Table of density, density of states near the Fermi level and formation energy for crystals of space group I4/mmm

We calculated density, density of states near the Fermi level and formation energy for 11 crystals of space group I4/mmm. The method was HSE06. The program was the unnamed code. The results are listed below.

\begin{tabular}{lrrr}
\hline
crystal & density (g/cm³) & DOS within 0.2 eV of the Fermi level (states/eV per atom) & formation energy (eV/atom) \\
\hline
V7Cu & 6.8 & 0.85 & 0.063 \\
AlPd7 & 10.9 & 0.75 & -0.422 \\
HfV3N4 & 8.6 & 0.58 & -1.129 \\
Ti4CN2 & 5.1 & 0.43 & -1.429 \\
InAuSn & 10.2 & 0.40 & -0.027 \\
Zr4CN2 & 6.9 & 0.39 & -1.389 \\
Hf4CN2 & 13.2 & 0.36 & -1.340 \\
TiNb2CN2 & 7.3 & 0.27 & -1.147 \\
Ti4CN3 & 5.4 & 0.23 & -1.678 \\
Zn2AlCu5 & 7.7 & 0.22 & -0.147 \\
W3Si4 & 11.5 & 0.14 & -0.311 \\
\hline
\end{tabular}

No clear trend links density of states near the Fermi level and formation energy in these data. The density of states near the Fermi level ranges from 0.14 states/eV per atom for W3Si4 to 0.85 states/eV per atom for V7Cu.